## The bulk modulus, elastic constant C44 and longitudinal speed of sound of crystals of space group P-43m

The table below holds 12 crystals of space group P-43m. Its columns give the bulk modulus, elastic constant C44 and longitudinal speed of sound. The values come from calculations with r2SCAN in the unnamed plane-wave code.

```
crystal   bulk modulus (GPa)  C44 (GPa)  longitudinal speed of sound (km/s)
SiSn3C4               157.07        142                                 7.0
In4PN3                113.24         62                                 5.3
Si7Ge                  93.95         80                                 8.2
BeCu3S4                92.68         42                                 5.8
CrReO4                 87.79         18                                 4.2
Si5Ge3                 87.63         78                                 7.0
SiGe4Sn3               59.79         50                                 4.7
Mg3ZnSe4               53.02         28                                 4.6
Ge3Sn5                 50.75         39                                 4.1
FeCu3S4                43.66         20                                 4.3
Li3VS4                 12.71          4                                 3.7
Li3NbS4                11.56          4                                 3.4
```

Crystals with a higher longitudinal speed of sound mostly have a higher bulk modulus as well. This is a tendency, not a strict rule. Si5Ge3 and In4PN3 do not fit the tendency. Si5Ge3 has a higher longitudinal speed of sound (7.0 km/s, against 5.3 km/s for In4PN3). Its bulk modulus is lower all the same (87.63 GPa, against 113.24 GPa). Likewise, compare SiGe4Sn3 with CrReO4. The longitudinal speed of sound of SiGe4Sn3 is 4.7 km/s, and that of CrReO4 is 4.2 km/s. The higher longitudinal speed of sound belongs to SiGe4Sn3. The bulk modulus of SiGe4Sn3 is nevertheless lower, with 59.79 GPa against 87.79 GPa. SiSn3C4 has the highest bulk modulus here, 157.07 GPa. Li3NbS4 has the lowest, 11.56 GPa. The mean bulk modulus is 40.15 GPa for the 4 crystals that contain sulfur. It is 87.91 GPa for the others.